Overview of cohesive energies for crystals that contain copper

This page gives calculated cohesive energies for 7 crystals that contain copper. The calculations were done in VASP at the Hartree-Fock level. These calculations start from structures that had already been relaxed with HSE06. The mean atomic mass column is taken from the formula rather than from the calculations.

| crystal | structure | mean atomic mass (u) | cohesive energy (eV/atom) |
|---|---|---|---|
| AlCuO2 | R-3m | 30.63 | 3.49 |
| CaCu2S2 | P-3m1 | 46.26 | 2.44 |
| AlCuS2 | R-3m | 38.66 | 2.51 |
| GaCuO2 | R-3m | 41.32 | 2.55 |
| GaCuS2 | R-3m | 49.35 | 1.96 |
| CaCu2Se2 | P-3m1 | 65.02 | 2.27 |
| Cu3P | ReO3 type | 55.40 | 1.41 |

Of all crystals in the table, AlCuO2 has the highest cohesive energy (3.49 eV/atom) and Cu3P the lowest cohesive energy (1.41 eV/atom). There is a rough trend that the mean atomic mass is lower where the cohesive energy is higher. The trend breaks for GaCuO2 and AlCuS2. GaCuO2 has a cohesive energy of 2.55 eV/atom and AlCuS2 one of 2.51 eV/atom, yet the mean atomic mass is 41.32 u for GaCuO2 and 38.66 u for AlCuS2, so higher for GaCuO2.